The substitution energy and change in volume per atom of point defects in crystals that contain aluminium

Here we have 12 point defects in crystals that contain aluminium. For each one the table gives the substitution energy and change in volume per atom. These are calculated values, from PET-OMat-S runs in UPET.

\begin{tabular}{lrrrr}
\hline
crystal & crystal structure & defect & substitution energy (eV) & change in volume (\%) \\
\hline
Al4SbAsP2 & R3m & Se-doped, cell of 32 atoms & -1.3 & -1.463 \\
Li9Al4 & C2/m & Si-doped, cell of 26 atoms & -0.3 & -2.087 \\
MnAlFe2 & Heusler & Co-doped, cell of 32 atoms & -0.2 & 0.016 \\
Al5CoAg2 & P-3m1 & Ga-doped, cell of 32 atoms & 0.1 & 0.343 \\
Ti4Nb3Al9 & P4/mmm & Mn-doped, cell of 32 atoms & 0.7 & -0.827 \\
Al4CuPt & I422 & Ru-doped, cell of 24 atoms & 0.8 & -0.627 \\
AlPt & P2\_13 & Ge-doped, cell of 32 atoms & 1.6 & 0.531 \\
AlGa3P4 & P-4m2 & Si-doped, cell of 32 atoms & 1.6 & 0.759 \\
Al3CoNi2 & P-3m1 & Sn-doped, cell of 36 atoms & 1.6 & 1.828 \\
Al4CoNi3 & Im-3m & Sn-doped, cell of 32 atoms & 1.7 & 2.051 \\
Al2In3P5 & R3m & Pb-doped, cell of 30 atoms & 1.8 & 2.730 \\
MgAl2O4 & R3m & Si-doped, cell of 28 atoms & 3.7 & 1.852 \\
\hline
\end{tabular}

Start with the extremes. Si-doped MgAl2O4 has the highest substitution energy in the table, at 3.7 eV. Se-doped Al4SbAsP2 has the lowest, at −1.3 eV. Now compare change in volume per atom and substitution energy. Crystals with a larger change in volume per atom mostly have a higher substitution energy as well. This is a tendency, not a strict rule. The trend does not hold for every pair. Compare Co-doped MnAlFe2 with Mn-doped Ti4Nb3Al9. The change in volume per atom of Co-doped MnAlFe2 is 0.016 %, that of Mn-doped Ti4Nb3Al9 is −0.827 %. But the substitution energy of Co-doped MnAlFe2 is lower, at −0.2 eV against 0.7 eV. The change in volume per atom of Sn-doped Al3CoNi2 is 1.828 %. That of Si-doped MgAl2O4 is 1.852 %, almost the same. The substitution energy values are 1.6 eV and 3.7 eV. These differ clearly. We treat neutral defects only. Their energies assume the atoms come from, or go to, the pure elements.